The table below lists the minimum direct gaps of 6 crystals that contain potassium, calculated with revPBE in Elk. With PBEsol, the crystal structures had been relaxed prior to the calculations reported here. Unlike the other columns, the mean atomic mass follows from the formula alone and was not calculated.

| crystal | structure | minimum direct gap (eV) | mean atomic mass (u) |
|---|---|---|---|
| KBiS2 | R-3m | 1.871 | 78.0 |
| K2Te | antifluorite | 2.565 | 68.6 |
| KCaHfNbO6 | F-43m | 2.583 | 44.7 |
| K2Se | antifluorite | 2.614 | 52.4 |
| KTaO3 | cubic perovskite | 2.860 | 53.6 |
| K2S | antifluorite | 2.942 | 36.8 |

At 2.942 eV, the minimum direct gap of K2S is the largest in the table, while KBiS2 has the smallest, 1.871 eV. Where the minimum direct gap is larger, the mean atomic mass is in most cases lower. This does not hold for KTaO3 and KCaHfNbO6. The minimum direct gap of KTaO3 is larger (2.860 eV against 2.583 eV), while its mean atomic mass is higher (53.6 u against 44.7 u).